Table: surface energy, electron affinity, ionisation energy and minimum direct gap for films with (11-20) faces

I calculated the surface energy, electron affinity, ionisation energy and minimum direct gap of 9 films with (11-20) faces with PBE in ABINIT. The results are in the table.

| crystal | crystal structure | film | surface energy (J/m²) | electron affinity (eV) | ionisation energy (eV) | minimum direct gap (eV) |
|---|---|---|---|---|---|---|
| BaSnF6(11-20) | R-3 | 3.8 Å | 0.192 | 3.518 | 9.0 | 5.569 |
| YBiO3(11-20) | P3m1 | 3.8 Å | 0.459 | 2.096 | 5.4 | 3.505 |
| Zn3Se2S(11-20) | P3m1 | 4.0 Å | 0.244 | 3.391 | 5.9 | 2.532 |
| AlGa2P3(11-20) | P3m1 | 7.8 Å | 0.788 | 4.176 | 5.5 | 1.608 |
| AlB2P3(11-20) | P3m1 | 3.4 Å | 0.624 | 4.140 | 5.7 | 1.531 |
| Ga3AlAs4(11-20) | P3m1 | 10.1 Å | 0.519 | 3.943 | 5.2 | 1.232 |
| Al5Sb2P3(11-20) | R3m | 8.2 Å | 0.571 | 4.237 | 5.1 | 1.205 |
| Li2NbBiO6(11-20) | R-3 | 10.5 Å | 0.846 | 6.310 | 7.1 | 0.910 |
| Al2Ga3As3P2(11-20) | R3m | 6.0 Å | 0.718 | 4.869 | 5.3 | 0.505 |

Crystals with a larger electron affinity mostly have a smaller minimum direct gap, though not without exceptions. Compare AlGa2P3(11-20) with Ga3AlAs4(11-20): electron affinity 4.176 eV against 3.943 eV, minimum direct gap 1.608 eV against 1.232 eV. The electron affinity of AlGa2P3(11-20) is larger, and still its minimum direct gap is larger. The 5 crystals that contain aluminium have a mean minimum direct gap of 1.216 eV. For the others the mean is 3.129 eV.